Below are the Young's modulus and longitudinal speed of sound for 10 crystals of space group C2/m, calculated with SevenNet-l3i5 as implemented in SevenNet 0.13.0. The mean atomic mass does not depend on the calculations at all, as it is fixed by the formula.

| crystal | Young's modulus (GPa) | longitudinal speed of sound (km/s) | mean atomic mass (u) |
|---|---|---|---|
| Ca2ZrTiO6 | 209.8 | 8.04 | 31.52 |
| Zr3CN2 | 320.2 | 7.63 | 52.28 |
| Li2Al3AgO6 | 95.4 | 6.43 | 24.89 |
| Co3Cu2 | 211.2 | 6.17 | 60.78 |
| Hf3SiGe2N8 | 187.5 | 5.92 | 58.63 |
| Hf4Ti4C5 | 205.7 | 5.56 | 74.27 |
| Ta2As3 | 113.2 | 3.96 | 117.33 |
| Na6ZnAl2 | 17.8 | 3.96 | 28.59 |
| CdAuP3 | 37.6 | 3.52 | 80.46 |
| Ba2PbBiS6 | 23.4 | 3.35 | 88.32 |

Of all the entries, Ca2ZrTiO6 shows the highest longitudinal speed of sound (8.04 km/s) and Ba2PbBiS6 the lowest (3.35 km/s). On the whole, a higher longitudinal speed of sound goes along with a higher Young's modulus in this set. This does not hold for Li2Al3AgO6 and Hf4Ti4C5: the longitudinal speed of sound of Li2Al3AgO6 is higher (6.43 km/s compared with 5.56 km/s), but its Young's modulus is lower, 95.4 GPa against 205.7 GPa.